Calculated values of the work function, density of states near the Fermi level and net spin moment per atom follow for 6 films with (001) faces. The method is PBE, and the program is CP2K. The geometries come from an earlier relaxation with PBEsol.

```
crystal,crystal structure,film,work function (eV),DOS within 0.2 eV of the Fermi level (states/eV per atom),net moment per atom (μB)
Mg5Mn2Zn3O10(001),–,"11 Å, Mn at the surface",1.8,0.0,0.493
MnSe(001),–,"8 Å, Mn at the surface",4.4,0.3,2.355
FeB(001),Pnma,4.0 Å,4.8,0.3,1.014
Cr3S4(001),C2/m,5.2 Å,5.4,0.7,0.174
TiAlCo(001),–,"8 Å, Ti at the surface",3.6,0.9,0.655
Co2Rh(001),Immm,3.8 Å,3.9,1.8,1.534
```

Highest value of density of states near the Fermi level: Co2Rh(001), 1.8 states/eV per atom. Lowest value: Mg5Mn2Zn3O10(001), 0.0 states/eV per atom. For these crystals, the density of states near the Fermi level gives no clear indication of the net spin moment per atom.